Calculated energy above the bulk and band gap of sheets that contain germanium

Below are 10 sheets that contain germanium. For each, the energy above the bulk and band gap were calculated. The calculations used rev-vdW-DF2 in VASP 6.6.1.

| crystal | form | energy above the bulk (J/m²) | band gap (eV) |
|---|---|---|---|
| GeIBr | 3 layers | 0.2 | 1.49 |
| Ga2GePbTe2 | single layer | 0.3 | 0.00 |
| GeBiSbS4 | 2 layers | 0.3 | 0.59 |
| ScGeSbTe4 | single layer | 0.3 | 0.43 |
| CdGeSe2 | single layer | 0.3 | 0.26 |
| Ge2Sb4Te7Se | single layer | 0.4 | 0.49 |
| SiGeSn3C3 | 2 layers | 0.5 | 0.00 |
| SiGe2 | 3 layers | 0.8 | 0.00 |
| Ge3TeSeS | 3 layers | 1.2 | 0.00 |
| Ge3SnSe3S | 2 layers | 1.2 | 0.00 |

Crystals with a larger band gap mostly have a lower energy above the bulk. Ge2Sb4Te7Se and Ga2GePbTe2 break the tendency. With 0.49 eV, the band gap of Ge2Sb4Te7Se is larger than the 0.00 eV of Ga2GePbTe2. Its energy above the bulk, 0.4 J/m², is higher than the 0.3 J/m² of Ga2GePbTe2.